# The change in volume per atom, substitution energy and distance to the site's neighbours of point defects in crystals that contain iron

We calculate the change in volume per atom, substitution energy and distance to the site's neighbours of 16 point defects in crystals that contain iron with SevenNet-0, using SevenNet, and collect the values in the table below.

| crystal | crystal structure | defect | change in volume (%) | substitution energy (eV) | mean distance to neighbours (Å) |
|---|---|---|---|---|---|
| FeCu2GeS4 | I-42m | Nb-doped, cell of 32 atoms | 0.555 | −0.80 | 2.3481 |
| TiFe | CsCl type | Pt-doped, cell of 32 atoms | 1.556 | −0.73 | 2.6504 |
| FeNi3 | I4/mmm | Ga-doped, cell of 32 atoms | 0.417 | −0.68 | 2.5192 |
| FeSb3 | Im-3 | Ni-doped, cell of 32 atoms | 0.230 | −0.38 | 2.5880 |
| FeSb | Cmcm | Si-doped, cell of 32 atoms | −1.687 | −0.28 | 2.3596 |
| FeBi2 | I4/mcm | Cd-doped, cell of 24 atoms | −1.633 | −0.21 | 3.3336 |
| FeCo2Ni | P4/mmm | Ga-doped, cell of 32 atoms | 1.467 | −0.18 | 2.5250 |
| Fe2CoGe | F-43m | Ni-doped, cell of 32 atoms | 0.187 | 0.01 | 2.4820 |
| V6FeNi | Pm-3 | Mn-doped, cell of 32 atoms | −0.157 | 0.03 | 2.5974 |
| Fe9Co7 | Pm-3m | Zn-doped, cell of 32 atoms | 0.998 | 0.21 | 2.5133 |
| Fe2B | I4/mcm | Ru-doped, cell of 24 atoms | 1.020 | 0.50 | 2.5313 |
| MnFe2NiB2 | Fmm2 | Cu-doped, cell of 36 atoms | 1.706 | 0.70 | 2.5343 |
| FeRh | CsCl type | Au-doped, cell of 32 atoms | 0.158 | 0.84 | 2.6730 |
| ScFe2 | cubic Laves | Y-doped, cell of 24 atoms | 1.991 | 0.85 | 2.9814 |
| BaAl9Fe2 | P6/mmm | Ga-doped, cell of 24 atoms | 2.684 | 1.94 | 2.6402 |
| Fe4CoNi2Pt | P4/mmm | B-doped, cell of 32 atoms | −1.488 | 2.12 | 2.5960 |

Across the table, the change in volume per atom gives no clear indication of the substitution energy. Ga-doped BaAl9Fe2 has the largest change in volume per atom in the table, 2.684 %, and Si-doped FeSb has the smallest, −1.687 %. All defects here carry no charge. Their energies assume exchange of atoms with the pure elements.